## Crystals that contain lutetium: band gap on the k-point mesh and formation energy

We calculated band gap on the k-point mesh and formation energy for 16 crystals that contain lutetium with PBE+U, using VASP, and put the results in the table below. Gaps under 0.1 eV are given as zero.

| crystal | structure | gap on the k-point mesh (eV) | formation energy (eV/atom) |
|---|---|---|---|
| Na2LuCoF7 | Imma | 3.5 | -3.37 |
| Lu3ScV4O12 | Pm | 1.9 | -3.29 |
| Sr2LuFeO5 | Ima2 | 2.6 | -3.03 |
| NaLuVO4 | Pbcm | 2.0 | -2.98 |
| Lu3YFe4O12 | Pm | 2.9 | -2.91 |
| Lu4Mn3O12 | I4/mmm | 0.0 | -2.82 |
| BaLu2Ni2O7 | C2/m | 0.0 | -2.62 |
| Li3LuV4O12 | P1 | 1.1 | -2.60 |
| LiLuCr2O6 | Pmn2_1 | 0.6 | -2.57 |
| LuV4Cr3O12 | C2/m | 0.0 | -2.50 |
| Sr2LuNi3O7 | Pmm2 | 0.0 | -2.25 |
| LuMnAgO4 | Pbcm | 0.0 | -2.24 |
| LuNiCuO4 | C2/c | 0.7 | -2.12 |
| NaLuNi6O8 | P1 | 0.0 | -1.41 |
| GdLu2Fe7Si2 | P6_3/mmc | 0.0 | -0.37 |
| Gd2Lu3Tl3 | P6_3/mcm | 0.0 | -0.24 |

The highest formation energy in the table belongs to Gd2Lu3Tl3, at -0.24 eV/atom, and the lowest to Na2LuCoF7, at -3.37 eV/atom. Formation energy and band gap on the k-point mesh mostly pull in opposite directions in this table. LuNiCuO4 and Lu4Mn3O12 don't follow the trend. The formation energy of LuNiCuO4 is -2.12 eV/atom, that of Lu4Mn3O12 -2.82 eV/atom, yet LuNiCuO4 has the larger band gap on the k-point mesh: 0.7 eV against 0.0 eV. The 13 crystals that contain oxygen have a mean formation energy of -2.56 eV/atom, the rest -1.33 eV/atom.

Calculations like these don't tell us whether all of these crystals can actually be made. Some of them exist only on paper.